Listed below are the formation energy, band gap and volume per atom of 12 crystals that contain potassium, as calculated with rev-vdW-DF2 in CP2K. It should be kept in mind that the mean atomic mass follows from the formula and is not a calculated result.

```json
[
  {"crystal": "K2Ca2BrCl5 (Cmmm)", "formation energy (eV/atom)": -2.3670, "band gap (eV)": 4.29, "volume per atom (Å³)": 31.544, "mean atomic mass (u)": 41.6},
  {"crystal": "K2PtF6 (P-3m1)", "formation energy (eV/atom)": -2.2258, "band gap (eV)": 2.49, "volume per atom (Å³)": 14.973, "mean atomic mass (u)": 43.0},
  {"crystal": "K2PdCl4 (P4/mmm)", "formation energy (eV/atom)": -1.5470, "band gap (eV)": 1.12, "volume per atom (Å³)": 28.679, "mean atomic mass (u)": 46.6},
  {"crystal": "K2SnAs2S6 (P-3)", "formation energy (eV/atom)": -0.7242, "band gap (eV)": 1.03, "volume per atom (Å³)": 25.976, "mean atomic mass (u)": 49.0},
  {"crystal": "K4ZnAs2 (R-3m)", "formation energy (eV/atom)": -0.4593, "band gap (eV)": 0.64, "volume per atom (Å³)": 36.442, "mean atomic mass (u)": 53.1},
  {"crystal": "K2ScTlCl6 (P4/mmm)", "formation energy (eV/atom)": -1.8257, "band gap (eV)": 0.00, "volume per atom (Å³)": 32.576, "mean atomic mass (u)": 54.0},
  {"crystal": "KLiTe (P6_3/mmc)", "formation energy (eV/atom)": -1.0833, "band gap (eV)": 2.18, "volume per atom (Å³)": 30.486, "mean atomic mass (u)": 57.9},
  {"crystal": "K3BaSe2Cl (P4/mmm)", "formation energy (eV/atom)": -1.5796, "band gap (eV)": 0.65, "volume per atom (Å³)": 39.605, "mean atomic mass (u)": 64.0},
  {"crystal": "KCuTe (P6_3/mmc)", "formation energy (eV/atom)": -0.6146, "band gap (eV)": 0.47, "volume per atom (Å³)": 28.923, "mean atomic mass (u)": 76.7},
  {"crystal": "K3BaSe2I (P4/mmm)", "formation energy (eV/atom)": -1.4277, "band gap (eV)": 0.59, "volume per atom (Å³)": 43.566, "mean atomic mass (u)": 77.1},
  {"crystal": "KSnSb (P6_3mc)", "formation energy (eV/atom)": -0.3645, "band gap (eV)": 0.26, "volume per atom (Å³)": 37.584, "mean atomic mass (u)": 93.2},
  {"crystal": "KAuTe (P6_3/mmc)", "formation energy (eV/atom)": -0.6634, "band gap (eV)": 0.00, "volume per atom (Å³)": 31.485, "mean atomic mass (u)": 121.2}
]
```

An inverse relation between band gap and mean atomic mass is seen: the crystals with a larger band gap mostly show a lower mean atomic mass. An exception to this tendency is provided by K3BaSe2I and K2ScTlCl6: K3BaSe2I has the larger band gap of the two (0.59 eV against 0.00 eV), yet its mean atomic mass (77.1 u) is higher than that of K2ScTlCl6 (54.0 u).